This table reports the minimum direct gap and mean nearest-neighbour distance of 10 films with (10-10) faces, calculated with PBE using GPAW 26.7.0.

```
crystal            crystal structure    film  minimum direct gap (eV)  mean nearest-neighbour distance (Å)
ScAl3O6(10-10)                 P-3m1   5.4 Å                    3.082                               1.8452
VGaC2(10-10)                  P6_3mc   8.6 Å                    0.224                               1.8949
K2Si2Pb2O7(10-10)                P-3   9.9 Å                    3.295                               1.9040
BP(10-10)                   wurtzite  13.8 Å                    1.460                               1.9313
Sc2AlN3(10-10)                 P-3m1  10.8 Å                    1.026                               2.0368
ZnS(10-10)                    P6_3mc  11.1 Å                    0.927                               2.2683
AlAs(10-10)                 wurtzite   3.5 Å                    2.381                               2.4244
ZnSe(10-10)                 wurtzite  10.5 Å                    1.650                               2.4256
LiI(10-10)                  wurtzite   7.9 Å                    4.481                               2.6911
CdTe(10-10)                 wurtzite  12.1 Å                    1.208                               2.8045
```

For these entries, knowing the mean nearest-neighbour distance does not allow the minimum direct gap to be judged in any clear way.